Calculated values of density, bulk modulus, lattice parameter a and shear modulus for crystals with the zinc-blende structure

The table below lists the density, bulk modulus, lattice parameter a and shear modulus of 10 crystals with the zinc-blende structure, as they were calculated with MACE-MPA-0 in MACE.

```
crystal	density (g/cm³)	bulk modulus (GPa)	a (Å)	shear modulus (GPa)
RbF	2.8	18.04	6.277	2.08
ScN	3.3	141.79	4.902	40.68
CuCl	4.1	36.51	5.432	9.36
LaAs	4.5	43.98	6.810	2.23
CuBr	5.0	38.60	5.747	11.91
ZrC	5.2	173.97	5.074	49.48
CuI	5.6	38.23	6.085	13.78
CdO	6.2	89.21	5.150	17.81
PtSi	9.4	117.05	5.404	8.20
TaC	11.6	157.06	4.798	35.25
```

The shear modulus and the lattice parameter a largely ran against each other: a higher shear modulus usually came with a smaller lattice parameter a. One exception was CuI: its shear modulus was higher than that of PtSi (13.78 GPa against 8.20 GPa), yet its lattice parameter a, 6.085 Å, was larger than the 5.404 Å of PtSi. ZrC and TaC also ran against the tendency. ZrC had the higher shear modulus, 49.48 GPa against 35.25 GPa, but its lattice parameter a was larger, 5.074 Å compared with 4.798 Å.